This table holds calculated minimum direct gap and electron affinity for 17 films with (11-20) faces. The calculations used PBEsol as implemented in VASP. The crystal structures were relaxed beforehand with LDA.

<table>
<tr><th>crystal</th><th>crystal structure</th><th>film</th><th>minimum direct gap (eV)</th><th>electron affinity (eV)</th></tr>
<tr><td>Ba2PCl(11-20)</td><td>R-3m</td><td>9.1 Å</td><td>1.11</td><td>1.906</td></tr>
<tr><td>Si3Ge(11-20)</td><td>P3m1</td><td>3.8 Å, H-capped</td><td>3.09</td><td>2.707</td></tr>
<tr><td>MgSiO3(11-20)</td><td>R-3</td><td>7.1 Å</td><td>3.62</td><td>3.034</td></tr>
<tr><td>Si2Ge3Sn(11-20)</td><td>P3m1</td><td>8.0 Å, H-capped</td><td>1.09</td><td>3.396</td></tr>
<tr><td>MgCdS2(11-20)</td><td>P3m1</td><td>8.1 Å</td><td>2.58</td><td>3.745</td></tr>
<tr><td>AlInSbAs(11-20)</td><td>P3m1</td><td>4.3 Å</td><td>1.57</td><td>3.773</td></tr>
<tr><td>ScInCdO4(11-20)</td><td>R3m</td><td>8.5 Å</td><td>1.67</td><td>3.794</td></tr>
<tr><td>Zn3Cd2Se2S3(11-20)</td><td>R3m</td><td>7.9 Å</td><td>2.10</td><td>3.881</td></tr>
<tr><td>Cd2TeSe(11-20)</td><td>P3m1</td><td>8.8 Å</td><td>1.60</td><td>3.939</td></tr>
<tr><td>AlGaInAs3(11-20)</td><td>P3m1</td><td>8.1 Å</td><td>1.35</td><td>4.081</td></tr>
<tr><td>Hg2TeSe(11-20)</td><td>P3m1</td><td>6.6 Å</td><td>1.10</td><td>4.186</td></tr>
<tr><td>Zn2AsBr(11-20)</td><td>R3m</td><td>10.1 Å</td><td>0.79</td><td>4.191</td></tr>
<tr><td>Al2SbAs(11-20)</td><td>R3m</td><td>18.7 Å</td><td>0.95</td><td>4.405</td></tr>
<tr><td>InGaZnO4(11-20)</td><td>R3m</td><td>8.2 Å</td><td>1.63</td><td>4.529</td></tr>
<tr><td>GaInN2(11-20)</td><td>P3m1</td><td>5.0 Å</td><td>0.64</td><td>4.633</td></tr>
<tr><td>Al2GaP3(11-20)</td><td>P3m1</td><td>9.6 Å</td><td>1.09</td><td>4.696</td></tr>
<tr><td>AlB3As2P2(11-20)</td><td>R3m</td><td>8.5 Å</td><td>0.78</td><td>4.801</td></tr>
</table>

A larger minimum direct gap mostly goes with a smaller electron affinity in this table. Compare InGaZnO4(11-20) and Si2Ge3Sn(11-20): minimum direct gap 1.63 eV against 1.09 eV, electron affinity 4.529 eV against 3.396 eV. Despite the larger minimum direct gap, InGaZnO4(11-20) has the larger electron affinity. AlB3As2P2(11-20) has the largest electron affinity in the table (4.801 eV), and Ba2PCl(11-20) has the smallest electron affinity (1.906 eV).